Summary of maximum gap near the Fermi level, maximum shift of a host atom, defect formation energy and outward shift of the neighbours for point defects in crystals that contain sulfur

Listed below are 16 point defects in crystals that contain sulfur together with their maximum gap near the Fermi level, maximum shift of a host atom, defect formation energy and outward shift of the neighbours. These values were obtained from r2SCAN calculations in VASP.

```
crystal      crystal structure                                                      defect  max. gap near the Fermi level (eV)  max. shift of a host atom (Å)  defect formation energy (eV)  mean outward shift of neighbours (Å)
Ga2SeS                       –                   S-on-Se antisite, sheet, cell of 36 atoms                                 2.6                          0.040                        -0.250                                -0.028
Mg3CdTeS3                 P3m1  Cd-on-Mg antisite (next to 1 S and 3 Te), cell of 32 atoms                                 1.3                          0.070                         1.259                                 0.068
Zn2SeS                     R3m                          Se-on-S antisite, cell of 28 atoms                                 2.1                          0.086                         0.246                                 0.086
MgCdS2                    P3m1                         Cd-on-Mg antisite, cell of 36 atoms                                 2.4                          0.095                         1.710                                 0.086
Cd6Te2Se3S                P3m1           Se-on-Cd antisite (site 1 of 6), cell of 36 atoms                                 0.5                          0.146                         3.702                                 0.028
ZrSnS4                      Pc                         Sn-on-Zr antisite, cell of 24 atoms                                 0.7                          0.170                         4.757                                 0.050
Zr2Sn2Se3S5                 Cm  Se-on-Sn antisite (next to 5 S and 1 Se), cell of 24 atoms                                 0.3                          0.213                         2.237                                -0.036
Pb2TeS                    R-3m                          S-on-Te antisite, cell of 28 atoms                                 1.0                          0.237                        -0.197                                -0.124
Sn2SO3                    R-3m            S-on-Sn antisite (6-fold site), cell of 24 atoms                                 2.2                          0.515                         4.321                                 0.004
ZrSn2S6                      –  S vacancy (next to 2 Sn and 1 Zr), sheet, cell of 26 atoms                                 0.8                          0.517                         1.868                                 0.121
Zn3SeS2                   P3m1                  Se vacancy (site 1 of 2), cell of 35 atoms                                 1.9                          0.532                         3.634                                -0.325
NaHS                    P2_1/m                                Na vacancy, cell of 35 atoms                                 4.1                          0.541                         3.666                                -0.115
ZnCd3S4                  P-43m                                 S vacancy, cell of 31 atoms                                 2.2                          0.582                         2.767                                -0.253
Cd4Se3S                   P3m1                                 S vacancy, cell of 31 atoms                                 1.5                          0.779                         3.022                                -0.195
Cd2SeS                    P3m1                   S vacancy (site 3 of 3), cell of 35 atoms                                 1.3                          0.829                         3.082                                -0.372
Cd6Se5S                     Cm                  Se vacancy (site 5 of 5), cell of 23 atoms                                 1.5                          0.931                         2.989                                -0.224
```

From these data, no systematic connection between defect formation energy and maximum gap near the Fermi level can be identified. At 4.1 eV, the maximum gap near the Fermi level of the Na vacancy in NaHS is the largest in this set. That of the Se-on-Sn antisite in Zr2Sn2Se3S5, at 0.3 eV, is the smallest.

Defect energies are stated for neutral defects, with atoms exchanged with the pure elements.